Table of maximum shift of a host atom, defect formation energy and gap between filled and empty levels: fluorine interstitials

For 6 fluorine interstitials, VASP 6.6.1 calculations at the PBEsol level give the maximum shift of a host atom, defect formation energy and gap between filled and empty levels shown below.

```
crystal,crystal structure,defect,max. shift of a host atom (Å),defect formation energy (eV),gap between filled and empty levels (eV)
Ge,P4_32_12,"F interstitial, cell of 25 atoms",0.706,-2.0,0.00
GaInSb2,P-4m2,"F interstitial, cell of 33 atoms",0.038,-2.0,0.00
Zr3N4,I-43d,"F interstitial, cell of 29 atoms",2.086,1.3,0.00
PbF2,Pnma,"F interstitial, cell of 25 atoms",1.238,3.3,0.18
GeSnO4,Cmmm,"F interstitial, cell of 25 atoms",0.912,1.4,1.05
MgZnSi2O6,R3,"F interstitial, cell of 41 atoms",1.016,2.1,1.31
```

A larger gap between filled and empty levels tends to go with a higher defect formation energy. Compare the F interstitial in GeSnO4 with the F interstitial in PbF2. With 1.05 eV, the F interstitial in GeSnO4 has the larger gap between filled and empty levels (against 0.18 eV), yet its defect formation energy of 1.4 eV is lower than the 3.3 eV of the F interstitial in PbF2.